# Table of distance to the site's neighbours, change in volume per atom, density of states near the Fermi level and substitution energy for point defects in crystals that contain carbon

The table lists distance to the site's neighbours, change in volume per atom, density of states near the Fermi level and substitution energy for 13 point defects in crystals that contain carbon. All values were calculated at the HSE06 level with the unnamed code.

```
crystal	crystal structure	defect	mean distance to neighbours (Å)	change in volume (%)	DOS within 0.4 eV of the Fermi level (states/eV per atom)	substitution energy (eV)
HfC	rock salt	Na-doped, cell of 32 atoms	2.44	0.7	0.2	8.2
TaC	rock salt	In-doped, cell of 54 atoms	2.29	0.7	0.2	5.1
Hf8CN4	R-3m	S-doped, cell of 26 atoms	2.41	2.9	0.4	2.0
Sc2C	CdI2 type	B-doped, cell of 27 atoms	2.34	1.8	0.5	1.4
YC2	I4/mmm	La-doped, cell of 24 atoms	2.72	2.9	0.2	0.4
Ti3AlC	Pm-3m	Sn-doped, cell of 35 atoms	2.98	0.6	0.5	0.1
Nb2GaC	P6_3/mmc	Al-doped, cell of 32 atoms	2.98	0.0	0.3	0.1
Ga2Mo2C	P6_3/mmc	Al-doped, cell of 40 atoms	2.89	0.0	0.3	0.0
Ti2GaC	P6_3/mmc	Sn-doped, cell of 32 atoms	2.97	0.9	0.2	-0.1
Cr23C6	Fm-3m	Mo-doped, cell of 29 atoms	2.15	1.9	0.5	-0.2
GaMo2C	P6_3/mmc	Nb-doped, cell of 32 atoms	2.14	0.5	0.4	-1.1
Y3SnC	Pm-3m	S-doped, cell of 35 atoms	2.59	2.1	0.4	-1.5
Nb2Si3C5	P3m1	N-doped, cell of 40 atoms	1.96	-0.4	0.2	-1.9
```

- The distance to the site's neighbours of Na-doped HfC (2.44 Å) is close to that of S-doped Hf8CN4 (2.41 Å). The substitution energy, however, is 8.2 eV for Na-doped HfC and 2.0 eV for S-doped Hf8CN4.
- We see no clear pattern between distance to the site's neighbours and substitution energy in this set.
- Among the entries, 4 contain gallium. Their distance to the site's neighbours averages 2.75 Å, while the other crystals average 2.43 Å.

These are neutral defects. Atoms removed or added are exchanged with the pure elements.